Calculated volume per atom and density of crystals of space group P6/mmm

The following values of volume per atom and density were calculated for 12 crystals of space group P6/mmm with revPBE, using GPAW 26.7.0. Unlike the other columns, the mean atomic mass follows directly from the formula.

| crystal | mean atomic mass (u) | volume per atom (Å³) | density (g/cm³) |
|---|---|---|---|
| VB2 | 24.19 | 8.0 | 5.0 |
| ScC2 | 22.99 | 8.5 | 4.5 |
| ScB2 | 22.19 | 10.2 | 3.6 |
| VAl2 | 34.97 | 15.1 | 3.9 |
| ScP2 | 35.63 | 17.1 | 3.5 |
| LiPt5 | 163.72 | 18.2 | 15.0 |
| YPt5 | 177.38 | 18.6 | 15.8 |
| CaPt5 | 169.25 | 18.8 | 14.9 |
| LaPt5 | 185.72 | 19.3 | 16.0 |
| Sn | 118.71 | 28.8 | 6.8 |
| SnSb | 120.23 | 29.3 | 6.8 |
| Sb | 121.76 | 29.5 | 6.8 |

The volume per atom ranges from 8.0 Å³ for VB2 to 29.5 Å³ for Sb. As a rule, though with exceptions, the crystals with a larger volume per atom also have a higher mean atomic mass. The tendency does not hold for SnSb and YPt5. Although SnSb has the larger volume per atom, 29.3 Å³ compared with 18.6 Å³, its mean atomic mass of 120.23 u is lower than the 177.38 u of YPt5. The tendency also fails for Sn relative to LiPt5. With a larger volume per atom of 28.8 Å³ compared with 18.2 Å³, Sn nevertheless shows a lower mean atomic mass, 118.71 u against 163.72 u. Averaged over the 3 crystals that contain scandium, the volume per atom is 11.9 Å³, against 20.6 Å³ for the rest. Volumes calculated with revPBE are typically a little larger than measured ones, so the densities are somewhat low.